The mean nearest-neighbour distance, density and formation energy shown here for 12 crystals that contain indium were obtained by calculation, with r2SCAN as the method and the unnamed code as the program. The mean atomic mass in the table is taken from the formula rather than from the calculations.

| crystal | mean nearest-neighbour distance (Å) | density (g/cm³) | mean atomic mass (u) | formation energy (eV/atom) |
|---|---|---|---|---|
| V3In3N8 (P-6) | 1.8428 | 4.86 | 43.5 | -0.377 |
| GaIn3P4 (I-43m) | 2.5270 | 5.58 | 67.3 | 0.132 |
| In4P3N (R3m) | 2.4077 | 5.09 | 70.8 | -0.170 |
| GaIn4Sb2P3 (Imm2) | 2.6042 | 5.12 | 86.5 | -0.278 |
| In4CdAs4S (R3m) | 2.6012 | 5.37 | 90.3 | -0.465 |
| InSbSe4 (Cmmm) | 2.6804 | 5.47 | 92.1 | -0.149 |
| In2SbAs (Pmn2_1) | 2.6910 | 5.58 | 106.6 | -0.301 |
| GaInSb2 (Pmn2_1) | 2.6955 | 5.57 | 107.0 | -0.224 |
| La4InTe3 (I4/mmm) | 3.2522 | 6.30 | 131.7 | -1.563 |
| InRuPb (Imma) | 2.8010 | 10.40 | 141.0 | 0.163 |
| InBi (Immm) | 3.1245 | 8.98 | 161.9 | 0.006 |
| InAu3 (Pmm2) | 2.8699 | 15.66 | 176.4 | -0.114 |

The mean nearest-neighbour distance spans from 1.8428 Å for V3In3N8 up to 3.2522 Å for La4InTe3. The mean atomic mass and the mean nearest-neighbour distance tend to move together. A higher mean atomic mass usually comes with a larger mean nearest-neighbour distance, but not in every case. One exception is InAu3 compared with La4InTe3. Although the mean atomic mass of InAu3 is higher, at 176.4 u against 131.7 u, its mean nearest-neighbour distance of 2.8699 Å is smaller than the 3.2522 Å of La4InTe3.